Table of mean nearest-neighbour distance, Fermi velocity and formation energy for crystals of two elements

For 12 crystals of two elements, the mean nearest-neighbour distance, Fermi velocity and formation energy were calculated with PBEsol+SOC, using VASP, and are collected in the table below. Of the listed quantities, the mean atomic mass is the one that does not depend on the calculations, since the formula determines it.

```
crystal,structure,mean nearest-neighbour distance (Å),mean Fermi velocity (×10⁵ m/s),mean atomic mass (u),formation energy (eV/atom)
Cu2C,antifluorite,2.13,6.742,46,0.8726
BeAu,R-3m,2.50,8.770,103,0.0218
BeAu,CsCl type,2.53,12.780,103,-0.1888
VMo,CsCl type,2.63,6.876,73,-0.1242
VAl3,I4/mmm,2.64,2.142,33,-0.2878
VMo3,Fm-3m,2.67,6.262,85,-0.1013
Sn2C,antifluorite,2.71,7.061,83,1.3160
NbMo3,Fm-3m,2.74,6.820,95,-0.0779
ScRu,CsCl type,2.74,5.134,73,-0.4886
Ag3Pd,Cu3Au type,2.83,8.732,108,-0.0479
LiIn,Fd-3m,2.93,5.727,61,-0.3054
TlBi2,P6/mmm,3.30,9.301,207,-0.0344
```

Crystals with a higher Fermi velocity tend to have a higher mean atomic mass as well, though not without exception. Not every pair follows the tendency. Cu2C has the higher Fermi velocity (6.742 ×10⁵ m/s, compared with 5.134 ×10⁵ m/s for ScRu), yet its mean atomic mass is lower (46 u, compared with 73 u). The highest Fermi velocity belongs to BeAu (CsCl type), at 12.780 ×10⁵ m/s. The lowest Fermi velocity belongs to VAl3, at 2.142 ×10⁵ m/s. A mean Fermi velocity of 5.093 ×10⁵ m/s is found for the 3 crystals that contain vanadium, against 7.896 ×10⁵ m/s for the remaining ones.